Results for films with (100) faces that contain silver, mean nearest-neighbour distance, surface energy and work function

Below, the mean nearest-neighbour distance, surface energy and work function of 11 films with (100) faces that contain silver are shown. These values were obtained from r2SCAN calculations in the unnamed plane-wave code.

```
crystal,crystal structure,film,mean nearest-neighbour distance (Å),surface energy (J/m²),work function (eV)
Ag8Au(100),I4/mmm,17.2 Å,2.856,1.091,4.15
In5Ag2(100),C2/m,5.0 Å,2.999,0.512,4.12
AlCuAg(100),I4mm,14.2 Å,2.567,1.460,4.09
AgAu2Pt3(100),C2,4.6 Å,2.739,1.196,5.38
AgAu3(100),I4/mmm,8.1 Å,2.861,1.065,4.79
CuAg2Sn(100),Pmn2_1,9.2 Å,2.764,0.715,4.48
Ag3Pd(100),I4/mmm,10.3 Å,2.813,1.178,4.45
InNiAg(100),I4mm,6.3 Å,2.593,1.066,4.24
CsAgF3(100),I4/mcm,9.5 Å,2.251,0.352,6.42
AlAg8(100),I4/mmm,17.1 Å,2.821,1.054,4.11
NiAg2Sn(100),Pmn2_1,4.6 Å,2.654,0.804,4.33
```

For these crystals, the work function cannot be told from the surface energy. No clear relation is found. The work function ranges from 4.09 eV for AlCuAg(100) to 6.42 eV for CsAgF3(100).